## Distance to the site's neighbours and change in volume per atom in a set of point defects in crystals that contain zinc

I calculated the distance to the site's neighbours and change in volume per atom of 8 point defects in crystals that contain zinc with PBE+D3(BJ) in SIESTA and list the results in the table below.

```
crystal     crystal structure                      defect  mean distance to neighbours (Å)  change in volume (%)
Zn3CdO4                   R3m  Al-doped, cell of 32 atoms                           1.8350                 -0.56
ZnCd3O4                 P-43m  Mg-doped, cell of 32 atoms                           2.0017                  0.03
Mg3Zn5O8                 Imm2  La-doped, cell of 32 atoms                           2.2756                  4.45
ZnGeN2                   P3m1                      25% Bi                           2.3072                 10.07
ZnO               zinc blende                    6.25% Cl                           2.4312                  3.95
Zn2CdTe3                 P3m1                    8.33% As                           2.4660                 -2.29
Zn2Cd2TeS3               P3m1                      25% In                           2.6719                  5.88
MgZn3Te4                P-43m                    8.33% Ga                           2.7990                  1.41
```

The change in volume per atom does not follow the distance to the site's neighbours in any clear way here. I find a mean distance to the site's neighbours of 2.6456 Å for the 3 crystals that contain tellurium, and of 2.1701 Å for all others.